**The minimum optical phonon frequency and volume per atom of crystals of space group P3m1 that contain nitrogen**

Calculations with LDA in VASP yield the minimum optical phonon frequency and volume per atom of the 8 crystals of space group P3m1 that contain nitrogen in the table.

\begin{tabular}{lrr}
\hline
crystal & min. optical phonon at Γ (cm⁻¹) & volume per atom (Å³) \\
\hline
B6Sb5N & -312.8 & 15.92 \\
Al6As5N & 35.2 & 20.31 \\
GaInAsN & 35.3 & 18.01 \\
AlGaPN & 63.7 & 14.64 \\
ZnSnN2 & 91.9 & 13.16 \\
ScInN2 & 123.4 & 14.40 \\
GaAl3N4 & 131.7 & 10.48 \\
ScAlN2 & 212.3 & 11.99 \\
\hline
\end{tabular}

On the whole, the minimum optical phonon frequency falls as the volume per atom rises, though not in every case. An exception is Al6As5N: its volume per atom is larger than that of B6Sb5N (20.31 Å³ against 15.92 Å³), yet its minimum optical phonon frequency is higher (35.2 cm⁻¹ against −312.8 cm⁻¹). Of the crystals listed, Al6As5N has the largest volume per atom, at 20.31 Å³, and GaAl3N4 the smallest volume per atom, at 10.48 Å³. Volumes from LDA are usually slightly smaller than measured ones, which makes the densities slightly too high. Negative values among the phonon frequencies tabulated here represent imaginary modes. Their presence shows that the structure does not remain stable in this form.